Films that contain indium: calculated surface energy, band gap and electron affinity

Listed below are the surface energy, band gap and electron affinity of 13 films that contain indium. All values were calculated at the r2SCAN level, with GPAW used throughout.

| crystal | crystal structure | film | surface energy (J/m²) | band gap (eV) | electron affinity (eV) |
|---|---|---|---|---|---|
| Al2InBi2As(010) | Cm | 6.7 Å | 0.496 | 0.245 | 4.49 |
| Al2InSbAs2(100) | Imm2 | 6.3 Å | 0.690 | 0.383 | 4.77 |
| GaIn2SbAs2(010) | Cm | 6.4 Å | 0.558 | 0.561 | 4.45 |
| In3SbP2(010) | Imm2 | 19.3 Å | 0.704 | 0.633 | 4.14 |
| InSb(110) | zinc blende | 13.8 Å | 0.449 | 0.795 | 3.95 |
| AlInAsP(100) | Pmn2_1 | 6.1 Å | 0.830 | 0.970 | 4.66 |
| In2AsN(100) | Pmn2_1 | 7.8 Å | 0.422 | 1.027 | 4.30 |
| CuInS2(110) | I-42d | 5.8 Å | 0.522 | 1.195 | 4.13 |
| Al2InN3(110) | Cmc2_1 | 4.9 Å | 2.120 | 1.325 | 3.79 |
| AlInSbP(11-20) | R3m | 8.5 Å | 0.631 | 1.402 | 3.92 |
| Al2InBP4(11-20) | P3m1 | 3.8 Å | 0.421 | 1.557 | 3.77 |
| InAgSe2(110) | I-42d | 6.4 Å | 0.350 | 1.724 | 4.17 |
| LiInSe2(010) | Pna2_1 | 8.4 Å | 0.424 | 2.329 | 3.95 |

The electron affinity and the band gap are found to change in opposite directions in most cases. InAgSe2(110) goes against this: its electron affinity is larger than that of InSb(110) (4.17 eV against 3.95 eV), yet its band gap is larger (1.724 eV against 0.795 eV). When the crystals are divided according to whether they contain arsenic, mean band gaps of 0.637 eV (for the 5 that do) and 1.370 eV (for the others) are found. The band gap ranges from 0.245 eV for Al2InBi2As(010) to 2.329 eV for LiInSe2(010).